# Crystals of space group P1: formation energy and band gap

This brief covers 12 crystals of space group P1. The formation energy and band gap in the table come from my PBEsol calculations in GPAW 26.7.0. The column for mean atomic mass is derived from each formula, not computed.

```
crystal	formation energy (eV/atom)	mean atomic mass (u)	band gap (eV)
ZrW3O8	-2.119	64	0.00
Zr3HfO8	-3.558	48	3.63
Cs4ZrHfI7Br5	-1.633	116	1.80
Si6GeSnC4	0.243	34	0.00
Si10Ge5C	0.116	41	0.00
Sc2TaNbO8	-3.202	41	2.73
Ge2SeS3	-0.319	53	1.91
ReWMo2As4P4	-0.327	82	0.00
Na8GeSnO6	-1.436	29	1.79
YScAl2N4	-1.457	30	0.92
Cd4Si3GeAs4P4	-0.131	64	0.89
La8Se7SO4	-2.599	88	2.04
```

- The crystals that contain silicon, 3 in number, average 0.30 eV in band gap, while the rest average 1.65 eV.
- The band gap and the formation energy tend to move in opposite directions in this table.
- I note an exception in Ge2SeS3 and ZrW3O8. The band gap is 1.91 eV for Ge2SeS3 and 0.00 eV for ZrW3O8, and the formation energy is −0.319 eV/atom and −2.119 eV/atom, so the formation energy of Ge2SeS3 is higher.